**Calculated density and volume per atom of crystals of space group Cm**

The following table lists 10 crystals of space group Cm together with their density and volume per atom, values that were obtained from PET-MAD-S 1.6 calculations carried out in UPET 0.3.1. The mean atomic mass requires no calculation, since it is fixed by the chemical formula alone.

| crystal | density (g/cm³) | volume per atom (Å³) | mean atomic mass (u) |
|---|---|---|---|
| GaIn2Sb2P | 5.38 | 29.5 | 96 |
| Hg2SeS | 7.61 | 27.9 | 128 |
| AlGaO3 | 4.84 | 9.9 | 29 |
| Al5Sb2As2P | 3.74 | 24.9 | 56 |
| KPH2SO3 | 2.20 | 14.3 | 19 |
| AlGa3B2P6 | 3.59 | 17.1 | 37 |
| Al2In4SbN5 | 5.74 | 17.0 | 59 |
| ScAl2GaSb4 | 4.38 | 31.1 | 82 |
| In4SbAs3 | 5.59 | 29.9 | 101 |
| TaNb5P6 | 7.22 | 15.9 | 69 |

There is a general tendency for the volume per atom to increase along with the mean atomic mass: a higher mean atomic mass usually goes together with a larger volume per atom. An exception can be seen in Hg2SeS compared with ScAl2GaSb4, since Hg2SeS has a higher mean atomic mass (128 u as opposed to 82 u) but a smaller volume per atom (27.9 Å³ as opposed to 31.1 Å³). A further exception is found for TaNb5P6 and Al5Sb2As2P. Of the two, TaNb5P6 has the higher mean atomic mass (69 u against 56 u), yet its volume per atom of 15.9 Å³ is smaller than the 24.9 Å³ of Al5Sb2As2P. Averaging the volume per atom separately gives 26.5 Å³ for the 5 crystals that contain antimony and 17.0 Å³ for the rest of the table. Within this set, ScAl2GaSb4 has the largest volume per atom, at 31.1 Å³, whereas AlGaO3 has the smallest volume per atom, at 9.9 Å³.